Here we turn to 6 films that contain silicon. Their electron affinity and ionisation energy, as listed in the table, come from calculations with PBE+D3 performed in VASP 6.6.1. Geometries were taken from an earlier relaxation with PBEsol.

```
crystal         crystal structure             film  electron affinity (eV)  ionisation energy (eV)
SiC(10-10)                 P6_3mc  5.3 Å, H-capped                   1.946                   5.106
Si2PbC3(11-20)               P3m1            8.2 Å                   3.898                   3.965
Si2Ge3C(11-20)               P3m1            7.4 Å                   4.599                   4.663
Li2CdSiO4(100)               C2/m           14.4 Å                   0.936                   2.680
Si2GeN4(010)               P2_1/m            4.4 Å                   5.240                   5.911
SiO2(010)                      Cc           13.1 Å                   4.890                   6.538
```

No crystal in the table exceeds Si2GeN4(010) in electron affinity (5.240 eV), and none falls below Li2CdSiO4(100) (0.936 eV). A larger electron affinity generally goes along with a higher ionisation energy in this table. Counter to this trend, the electron affinity of Si2PbC3(11-20) (3.898 eV) is larger than that of SiC(10-10) (1.946 eV), and yet the ionisation energy of Si2PbC3(11-20) (3.965 eV) is lower than that of SiC(10-10) (5.106 eV).